The band gaps on the k-point mesh of 13 crystals that contain vanadium were calculated with r2SCAN. The program was VASP 6.6.1. The results are in the table. The atomic positions and cells had already been relaxed with PBE+U. A gap below 0.1 eV counts as zero. Note the mean atomic mass column. It is taken from the formula, not from the calculations.

| crystal | gap on the k-point mesh (eV) | mean atomic mass (u) |
|---|---|---|
| LiV2OF7 (Cm) | 0.83 | 23.4 |
| K2VCrF8 (P2/c) | 0.97 | 27.8 |
| Na6V2PtF18 (P1) | 0.82 | 28.8 |
| Na3VGe2O7 (P6_3/mmc) | 0.00 | 29.0 |
| Li2V3SbO8 (R-3m) | 0.74 | 29.7 |
| Y4V3SnO14 (R-3m) | 0.32 | 38.7 |
| TiV2TlF10 (Fdd2) | 0.00 | 38.9 |
| Sr3VFeO7 (I4mm) | 0.00 | 40.1 |
| CsRb2V3O6 (P1) | 0.48 | 46.1 |
| Ba5V3Mn2O15 (P-3m1) | 0.00 | 47.6 |
| VSn2O4 (P4_2/mbc) | 0.56 | 50.3 |
| Ba3ScVO6 (C2/c) | 0.00 | 54.9 |
| DyVTlO4 (P4/nmm) | 0.00 | 68.8 |

Crystals with a higher mean atomic mass mostly have a smaller band gap on the k-point mesh. Compare VSn2O4 and Na3VGe2O7. The mean atomic mass is higher for VSn2O4, 50.3 u against 29.0 u. Still, the band gap on the k-point mesh of VSn2O4 is larger, 0.56 eV against 0.00 eV. 4 crystals in the table contain fluorine. Their mean band gap on the k-point mesh is 0.66 eV. The other crystals have a mean band gap on the k-point mesh of 0.23 eV.